# Table of change in volume per atom and distance to the site's neighbours for iridium-doped crystals

This section collects change in volume per atom and distance to the site's neighbours for 11 iridium-doped crystals. All values are my own PBE results from the unnamed code.

| crystal | crystal structure | defect | change in volume (%) | mean distance to neighbours (Å) |
|---|---|---|---|---|
| GaHg2PtPb2 | R-3m | Ir-doped, cell of 24 atoms | -0.8 | 2.886 |
| Os | hcp | Ir-doped, cell of 36 atoms | 0.0 | 2.732 |
| TaRuSb | half-Heusler | Ir-doped, cell of 24 atoms | 0.3 | 2.705 |
| PdTe2 | Pa-3 | Ir-doped, cell of 24 atoms | -0.5 | 2.686 |
| CoNiPt | P3m1 | Ir-doped, cell of 27 atoms | -0.3 | 2.648 |
| AlRh | CsCl type | Ir-doped, cell of 32 atoms | 0.1 | 2.603 |
| Fe4Ni3Pt | Cmmm | Ir-doped, cell of 32 atoms | -0.4 | 2.572 |
| Ti2AlPt2P | R3m | Ir-doped, cell of 24 atoms | -0.3 | 2.542 |
| Fe3Co5Pt2 | P4/mmm | Ir-doped, cell of 40 atoms | 1.1 | 2.527 |
| MnFe6Co | P4/mmm | Ir-doped, cell of 32 atoms | 1.6 | 2.524 |
| Co4NiSi10 | C2/m | Ir-doped, cell of 30 atoms | 2.1 | 2.446 |

The change in volume per atom ranges from -0.8 % for Ir-doped GaHg2PtPb2 to 2.1 % for Ir-doped Co4NiSi10. Crystals with a larger distance to the site's neighbours mostly have a smaller change in volume per atom. The tendency does not hold for Ir-doped TaRuSb and Ir-doped Fe4Ni3Pt. Although Ir-doped TaRuSb has the larger distance to the site's neighbours, 2.705 Å compared with 2.572 Å, its change in volume per atom of 0.3 % is larger than the -0.4 % of Ir-doped Fe4Ni3Pt. Ir-doped Os and Ir-doped PdTe2 likewise go against the tendency. Although Ir-doped Os has the larger distance to the site's neighbours of the two, at 2.732 Å versus 2.686 Å for Ir-doped PdTe2, its change in volume per atom of 0.0 % is larger than that of Ir-doped PdTe2, which is -0.5 %. Taking only the 4 crystals that contain cobalt, the mean change in volume per atom is 1.1 %, compared with -0.2 % for all other entries.